Table of band gap, volume per atom and density for crystals that contain barium

SIESTA was used to calculate the band gap, volume per atom and density of 16 crystals that contain barium with vdW-DF, and the results were entered in the table. Unlike the other columns, the mean atomic mass was derived from the formula rather than calculated.

```
crystal       structure  band gap (eV)  mean atomic mass (u)  volume per atom (Å³)  density (g/cm³)
Ba2SrZrTi2O9       Cmmm           2.00                    46                 13.93            5.510
BaTiO3             P4mm           1.74                    47                 13.96            5.547
Ba2SrTi2SnO9       Cmmm           2.22                    48                 13.82            5.772
Ba2ZrTiO6        P4/mmm           1.73                    51                 14.57            5.811
Ba2SrHfTi2O9       Cmmm           2.04                    52                 13.82            6.253
Ba2TiO4          I4/mmm           1.79                    55                 16.25            5.642
BaF2               Pnma           7.05                    58                 18.84            5.152
Ba2CaWO6           I4/m           2.78                    59                 15.72            6.279
Ba2HfTiO6         Fm-3m           2.31                    60                 14.33            6.918
BaTiSnPbO6         Imm2           2.37                    61                 15.88            6.349
Ba2ZrO4          I4/mmm           3.10                    61                 17.91            5.694
Ba2SnO4          I4/mmm           1.97                    65                 17.89            6.066
Ba3WO6            Fm-3m           2.58                    69                 18.42            6.236
Ba2HfO4          I4/mmm           3.60                    74                 17.65            6.949
Ba2PbO4          I4/mmm           0.78                    78                 19.45            6.658
Ba3WS6            Fm-3m           0.16                    79                 30.62            4.274
```

The table showed a tendency for crystals of larger volume per atom to have a higher mean atomic mass. An exception was BaF2: its volume per atom of 18.84 Å³ was larger than the 17.65 Å³ of Ba2HfO4, yet its mean atomic mass, 58 u, was lower than that of Ba2HfO4, 74 u.